### Surface energy and mean nearest-neighbour distance in films with (11-20) faces

For 11 films with (11-20) faces, we calculated the surface energy and mean nearest-neighbour distance with CHGNet 0.3.0, using the chgnet package. The results are collected in the table that follows.

| crystal | crystal structure | film | surface energy (J/m²) | mean nearest-neighbour distance (Å) |
|---|---|---|---|---|
| GaAlP2(11-20) | P3m1 | 9.6 Å | 0.45 | 2.3543 |
| LiAlO2(11-20) | R-3m | 8.4 Å | 1.46 | 1.8939 |
| Al3SbAs2(11-20) | P3m1 | 8.3 Å | 0.36 | 2.4771 |
| GeC(11-20) | R-3m | 6.5 Å | 0.40 | 1.7260 |
| CuScO2(11-20) | P6_3/mmc | 4.8 Å | 0.78 | 1.8731 |
| CoPd(11-20) | R-3m | 4.0 Å | 1.40 | 2.5079 |
| ZnCdO2(11-20) | R3m | 5.1 Å | 0.54 | 1.9819 |
| YAlO3(11-20) | R-3c | 5.3 Å | 0.89 | 1.9281 |
| ZrTiN2(11-20) | R-3m | 4.6 Å | 1.45 | 2.1138 |
| Zn2CdTe3(11-20) | P3m1 | 8.9 Å | 0.07 | 2.6507 |
| Y2Sc2Si3(11-20) | P-6m2 | 7.1 Å | 0.78 | 2.6816 |

No crystal here exceeds Y2Sc2Si3(11-20) in mean nearest-neighbour distance, which reaches 2.6816 Å, and none falls below GeC(11-20), at 1.7260 Å. There is no evident pattern connecting the mean nearest-neighbour distance with the surface energy among these crystals. Compare LiAlO2(11-20) and CuScO2(11-20). Their mean nearest-neighbour distance hardly differs, at 1.8939 Å and 1.8731 Å, while their surface energy is clearly apart, at 1.46 J/m² and 0.78 J/m².